So we have 10 crystals of three elements. For each, the table shows the longitudinal speed of sound, Debye temperature and minimum direct gap, calculated with r2SCAN. The code was VASP.

| crystal | structure | longitudinal speed of sound (km/s) | elastic Debye temperature (K) | minimum direct gap (eV) |
|---|---|---|---|---|
| Al4SbAs3 | P-43m | 5.689 | 372.6 | 1.08 |
| PbAs2O6 | P-31m | 5.722 | 439.7 | 3.32 |
| Al2GaP3 | P3m1 | 7.422 | 518.2 | 2.54 |
| SnPb2Se3 | P-3m1 | 3.530 | 218.6 | 0.28 |
| Mg2SeS | P-4m2 | 5.469 | 309.2 | 3.48 |
| ZrPtGe | half-Heusler | 4.930 | 316.1 | 2.16 |
| TiGe2O6 | C2 | 3.601 | 287.5 | 4.79 |
| CsCdBr3 | cubic perovskite | 3.209 | 178.3 | 1.75 |
| Rb2ZrCl6 | Fm-3m | 2.900 | 174.5 | 4.02 |
| K2PdAs2 | Cmcm | 3.190 | 193.8 | 0.95 |

The Debye temperature runs from 174.5 K for Rb2ZrCl6 up to 518.2 K for Al2GaP3. Put the Debye temperature next to the longitudinal speed of sound. Mostly, when one goes up, so does the other. But look at ZrPtGe and Mg2SeS. ZrPtGe has the higher Debye temperature, 316.1 K against 309.2 K. Yet its longitudinal speed of sound is lower: 4.930 km/s against 5.469 km/s.